### Calculated band gap, lattice parameter c and formation energy of crystals of space group I-4

Below are 10 crystals of space group I-4 with their band gap, lattice parameter c and formation energy. All values were calculated with AM05 using VASP.

```
crystal    band gap (eV)    c (Å)  formation energy (eV/atom)
Ga2CdTe4           1.144  11.8487                      -0.347
Ga4Ge2SeS          0.505  11.4467                      -0.270
InPS4              2.460   9.0237                      -0.347
Ga2CdS4            2.252  10.2454                      -0.650
AlGaAg2S4          1.470  10.4956                      -0.577
AlGaAu2S4          0.379  10.6489                      -0.419
ScPS4              1.505   7.8649                      -0.741
Na2AlGaS4          3.187   9.2022                      -1.025
Ga2CdSe4           1.437  10.8399                      -0.606
GaInHgTe4          0.467  12.5629                      -0.280
```

- On the whole, a higher formation energy goes along with a larger lattice parameter c in this table.
- InPS4 and Ga2CdSe4 go against the trend. With -0.347 eV/atom against -0.606 eV/atom, InPS4 has the higher formation energy, yet its lattice parameter c of 9.0237 Å is smaller than the 10.8399 Å of Ga2CdSe4.
- The formation energy ranges from -1.025 eV/atom for Na2AlGaS4 up to -0.270 eV/atom for Ga4Ge2SeS.
- The 3 crystals that contain aluminium have a mean formation energy of -0.674 eV/atom, the others one of -0.463 eV/atom.

Calculations like these don't show whether all of these crystals can actually be made, and some of them exist only on paper.